For 14 crystals of space group P4/mmm, the density and mean nearest-neighbour distance were computed at the HSE06 level in VASP and are listed here. The column for mean atomic mass came from the formula alone, not from the calculations.

| crystal | density (g/cm³) | mean nearest-neighbour distance (Å) | mean atomic mass (u) |
|---|---|---|---|
| Sr2HfTiO6 | 6.42 | 2.131 | 49.8 |
| Zr2CN | 6.99 | 2.313 | 52.1 |
| SrCrO2 | 5.21 | 2.156 | 42.9 |
| Ca2MgAsN | 3.35 | 2.431 | 38.7 |
| SrCa2AsN | 3.69 | 2.615 | 51.3 |
| Ca2MgPN | 2.66 | 2.404 | 29.9 |
| BaCaSn2O6 | 6.29 | 2.199 | 51.1 |
| MgZnO2 | 5.28 | 2.121 | 30.4 |
| CaSnSe2 | 4.91 | 2.992 | 79.2 |
| HgCdTe2 | 8.41 | 3.034 | 142.1 |
| TiNbN2 | 7.05 | 2.147 | 42.2 |
| Pb2SeS | 7.79 | 3.036 | 131.4 |
| Ca2MgSbN | 3.85 | 2.495 | 48.0 |
| ScAlN2 | 4.15 | 2.152 | 25.0 |

As a tendency, a higher mean atomic mass went with a larger mean nearest-neighbour distance in this table. Sr2HfTiO6 and Ca2MgPN went against the tendency. The mean atomic mass was higher for Sr2HfTiO6 (49.8 u) than for Ca2MgPN (29.9 u), while the mean nearest-neighbour distance of Sr2HfTiO6 (2.131 Å) was smaller than that of Ca2MgPN (2.404 Å). Another case that did not fit was Zr2CN compared with Ca2MgSbN. With 52.1 u, Zr2CN had the higher mean atomic mass of the two (Ca2MgSbN: 48.0 u). Its mean nearest-neighbour distance, however, was smaller, with 2.313 Å for Zr2CN and 2.495 Å for Ca2MgSbN. Of the crystals in the table, Pb2SeS had the largest mean nearest-neighbour distance (3.036 Å) and MgZnO2 the smallest mean nearest-neighbour distance (2.121 Å).